## Results for crystals with the Heusler structure: product of resistivity and mean free path, formation energy, lattice parameter a and density of states near the Fermi level

The values below are product of resistivity and mean free path, formation energy, lattice parameter a and density of states near the Fermi level of 7 crystals with the Heusler structure, computed with PBEsol as implemented in GPAW.

```
crystal  resistivity × mean free path (×10⁻¹⁶ Ω m²)  formation energy (eV/atom)   a (Å)  DOS within 0.2 eV of the Fermi level (states/eV per atom)
Al2RhIr                                       16.86                       -0.99  5.9773                                                      0.335
ScInAg2                                       14.55                       -0.37  6.6702                                                      0.387
LiInAg2                                        9.41                       -0.24  6.5046                                                      0.270
LiIn2Rh                                        9.36                       -0.45  6.4303                                                      0.368
TiNbAl2                                        9.31                       -0.15  6.3606                                                      1.012
Li2InCu                                        8.64                       -0.12  6.2125                                                      0.307
LiGa2Ru                                        8.64                       -0.35  5.9962                                                      0.406
```

Most crystals with a larger product of resistivity and mean free path show a lower formation energy, although the pattern is not strict. Against this tendency, TiNbAl2 combines a larger product of resistivity and mean free path than LiGa2Ru (9.31 ×10⁻¹⁶ Ω m² against 8.64 ×10⁻¹⁶ Ω m²) with a formation energy that is higher (-0.15 eV/atom against -0.35 eV/atom). The 4 crystals that contain lithium have a mean product of resistivity and mean free path of 9.01 ×10⁻¹⁶ Ω m², the others a mean of 13.57 ×10⁻¹⁶ Ω m².